We consider 13 point defects in crystals that contain oxygen. For each of them, maximum atomic spin moment and gap between filled and empty levels were calculated with PBEsol, using SIESTA. All crystal structures had been optimized with r2SCAN before the calculations.

```
crystal    crystal structure                                     defect  max. spin moment of an atom (μB)  gap between filled and empty levels (eV)
MgO2                    Pa-3               Mg vacancy, cell of 23 atoms                               0.2                                       0.0
ZrHfSi2O8              P-4m2                                    6.25% N                               0.8                                       0.5
MgZn2O3                 P3m1                 Ag-doped, cell of 48 atoms                               0.3                                       0.0
KTaO3       cubic perovskite                                    4.17% N                               0.7                                       0.0
BSbO4               I4_1/amd                                     25% Mo                               0.7                                       0.0
NbAlO4                  C2/m                                     25% Sn                               0.7                                       0.2
Zn2CdO3                   Cm                                   8.33% Mn                               4.3                                       0.0
Ba2LaRuO6                P-1                 Cl-doped, cell of 40 atoms                               1.8                                       0.0
ZrO2                P4_2/nmc                  W-doped, cell of 24 atoms                               1.5                                       0.6
Na14Mn2O9                P-3  O vacancy (site 2 of 3), cell of 24 atoms                               4.3                                       0.1
LaAlO3                  Cmcm                 Ge-doped, cell of 30 atoms                               0.4                                       0.5
LiNbO3                   R3c                  Y-doped, cell of 40 atoms                               0.6                                       0.3
NaLaZr2O6               Imm2               La vacancy, cell of 39 atoms                               0.3                                       0.0
```

Sorting by the gap between filled and empty levels does not put the maximum atomic spin moment in any clear order. The two quantities appear unrelated here.